**Comparison of crystals of two elements by calculated bulk modulus, density and elastic constant C11**

Listed below are the bulk modulus, density and elastic constant C11 of 8 crystals of two elements, as calculated with PET-OMat-S in UPET 0.3.1.

| crystal | bulk modulus (GPa) | density (g/cm³) | C11 (GPa) |
|---|---|---|---|
| ThOs2 (cubic Laves) | 204 | 17.604 | 216.93 |
| Cu3Pt2 (R-3m) | 181 | 14.182 | 317.37 |
| CoCu2 (I4/mmm) | 160 | 8.940 | 276.16 |
| Hf2C (CdI2 type) | 144 | 12.328 | 311.48 |
| Be12Co (I4/mmm) | 122 | 2.652 | 306.28 |
| ScZn2 (I4_1/amd) | 71 | 5.624 | 111.18 |
| SiO2 (P3_221) | 39 | 2.502 | 90.38 |
| Li3As (Fm-3m) | 39 | 2.771 | 54.47 |

In most cases, the bulk modulus is higher where the density is higher. One deviation is seen for Hf2C compared with CoCu2: the density is higher for Hf2C (12.328 g/cm³) than for CoCu2 (8.940 g/cm³), whereas the bulk modulus of Hf2C (144 GPa) is lower than that of CoCu2 (160 GPa).